## Screening results: density and lattice parameter a for crystals with the cubic Laves structure

The table below lists the density and lattice parameter a of 13 crystals with the cubic Laves structure, all calculated with r2SCAN in VASP 6.6.1.

```json
[
  {"crystal": "HfCr2", "density (g/cm³)": 10.8, "a (Å)": 7.034},
  {"crystal": "HfZn2", "density (g/cm³)": 10.7, "a (Å)": 7.278},
  {"crystal": "LaNi2", "density (g/cm³)": 8.7, "a (Å)": 7.307},
  {"crystal": "TiMo2", "density (g/cm³)": 7.9, "a (Å)": 7.395},
  {"crystal": "LaRh2", "density (g/cm³)": 10.2, "a (Å)": 7.654},
  {"crystal": "SrIr2", "density (g/cm³)": 13.7, "a (Å)": 7.710},
  {"crystal": "Au2Ge", "density (g/cm³)": 13.1, "a (Å)": 7.786},
  {"crystal": "KP2", "density (g/cm³)": 2.8, "a (Å)": 7.848},
  {"crystal": "HfCd2", "density (g/cm³)": 10.8, "a (Å)": 7.919},
  {"crystal": "HfHg2", "density (g/cm³)": 15.0, "a (Å)": 8.007},
  {"crystal": "BaPd2", "density (g/cm³)": 9.0, "a (Å)": 8.018},
  {"crystal": "CsZn2", "density (g/cm³)": 4.9, "a (Å)": 8.956},
  {"crystal": "NaBi2", "density (g/cm³)": 7.1, "a (Å)": 9.376}
]
```

The largest lattice parameter a belongs to NaBi2 and the smallest lattice parameter a to HfCr2, with 9.376 Å and 7.034 Å respectively. Sorting by density leaves the lattice parameter a without a clear pattern.